**Computed band gaps in crystals that contain strontium**

The table lists the band gaps of 11 crystals that contain strontium, calculated with LDA in FLEUR. The crystal structures had been relaxed with PBEsol before these calculations. The mean atomic mass follows from the formula alone and does not come from the calculations.

| crystal | band gap (eV) | mean atomic mass (u) |
|---|---|---|
| SrCa3O4 (R-3m) | 3.283 | 34 |
| SrTiO3 (I4/mcm) | 1.895 | 37 |
| SrF2 (fluorite) | 6.638 | 42 |
| SrZrO3 (Cmcm) | 3.517 | 45 |
| SrZn2N2 (P-3m1) | 0.614 | 49 |
| SrCa (Pmma) | 0.000 | 64 |
| SrZn2 (cubic Laves) | 0.000 | 73 |
| Sr4GeBr4 (P-43m) | 0.000 | 83 |
| Sr2SbCl (P3m1) | 1.036 | 83 |
| SrSn4 (Cmcm) | 0.000 | 112 |
| SrTl2 (P6_3/mmc) | 0.000 | 165 |

There is a tendency for the mean atomic mass to be lower where the band gap is larger. Sr2SbCl and SrCa go against this tendency. The band gap of Sr2SbCl is larger (1.036 eV against 0.000 eV), while its mean atomic mass is higher: 83 u against 64 u. Likewise, the mean atomic mass of SrF2 is higher than that of SrCa3O4 (42 u and 34 u), even though SrF2 has a larger band gap (6.638 eV and 3.283 eV).